Below are the band gap and ionisation energy for 7 films that contain oxygen. I computed every value with PBEsol in CP2K 2026.2. Geometries: relaxed earlier with HSE06, then kept fixed for these calculations.

```
crystal        crystal structure    film  band gap (eV)  ionisation energy (eV)
HfO2(100)                 P2_1/c  15.1 Å            3.8                    7.48
Ca2Ge3O8(110)               C2/m   5.1 Å            3.1                    7.03
NbGaO4(001)                 P2/c  12.4 Å            2.7                    6.91
TeO2(100)             P2_12_12_1   8.6 Å            2.5                    6.51
MgGeO3(10-11)                R-3   8.2 Å            2.5                    5.85
Ba2Sn3O8(110)               C2/m   5.7 Å            1.9                    4.82
Ba2Cu2O3(100)               C2/m  19.4 Å            1.7                    3.39
```

I see a tendency for the band gap to be larger where the ionisation energy is higher. The band gap of HfO2(100), 3.8 eV, is the largest band gap here, while that of Ba2Cu2O3(100), 1.7 eV, is the smallest band gap.